# Crystals of space group Pnma: calculated minimum direct gaps

The table lists the minimum direct gaps of 8 crystals of space group Pnma, calculated at the mBJ level with VASP 6.6.1. Prior to these calculations, all structures had been relaxed using PBEsol. The mean atomic mass requires no calculation and is obtained from the chemical formula.

<table>
<tr><th>crystal</th><th>mean atomic mass (u)</th><th>minimum direct gap (eV)</th></tr>
<tr><td>MgSiO3</td><td>20.08</td><td>7.33</td></tr>
<tr><td>Al2SiO5</td><td>20.26</td><td>7.19</td></tr>
<tr><td>Al2O3</td><td>20.39</td><td>5.74</td></tr>
<tr><td>CsCSN</td><td>47.75</td><td>5.25</td></tr>
<tr><td>Na2S</td><td>26.01</td><td>4.78</td></tr>
<tr><td>PbZrO3</td><td>69.28</td><td>3.56</td></tr>
<tr><td>CdSnO3</td><td>55.82</td><td>2.73</td></tr>
<tr><td>Ca3AsN</td><td>41.83</td><td>1.59</td></tr>
</table>

Crystals with a larger minimum direct gap tend to have a lower mean atomic mass. A counterexample is given by PbZrO3 and Ca3AsN. With a minimum direct gap of 3.56 eV, PbZrO3 exceeds Ca3AsN (1.59 eV) in this respect, but its mean atomic mass, 69.28 u, is higher than the 41.83 u found for Ca3AsN. The minimum direct gap ranges from 1.59 eV for Ca3AsN to 7.33 eV for MgSiO3.